What follows is a table of 8 crystals of two elements. The density and volume per atom in it were calculated at the PBE+D3(BJ) level with GPAW. Unlike the other columns, the mean atomic mass is simply worked out from the formula.

| crystal | mean atomic mass (u) | density (g/cm³) | volume per atom (Å³) |
|---|---|---|---|
| V2O5 (Pmmn) | 26.0 | 3.324 | 13.0 |
| KP2 (cubic Laves) | 33.7 | 2.912 | 19.2 |
| SnF4 (P2/c) | 38.9 | 4.403 | 14.7 |
| LiAg (P4/mmm) | 57.4 | 6.476 | 14.7 |
| CuSe (P6_3/mmc) | 71.3 | 5.994 | 19.7 |
| CuBr2 (P4/mmm) | 74.5 | 4.152 | 29.8 |
| WSe2 (R3m) | 113.9 | 9.547 | 19.8 |
| ZrTe2 (P6_3/mmc) | 115.5 | 6.560 | 29.2 |

- The largest volume per atom in the table belongs to CuBr2 (29.8 Å³). The smallest belongs to V2O5 (13.0 Å³).
- Looking down the columns, crystals with a higher mean atomic mass usually also show a larger volume per atom.
- LiAg and KP2 go against the trend. The mean atomic mass is higher for LiAg (57.4 u versus 33.7 u), but the volume per atom of LiAg (14.7 Å³) is smaller than that of KP2 (19.2 Å³).
- WSe2 and ZrTe2 have nearly the same mean atomic mass (113.9 u and 115.5 u), but their volume per atom differs clearly: 19.8 Å³ against 29.2 Å³.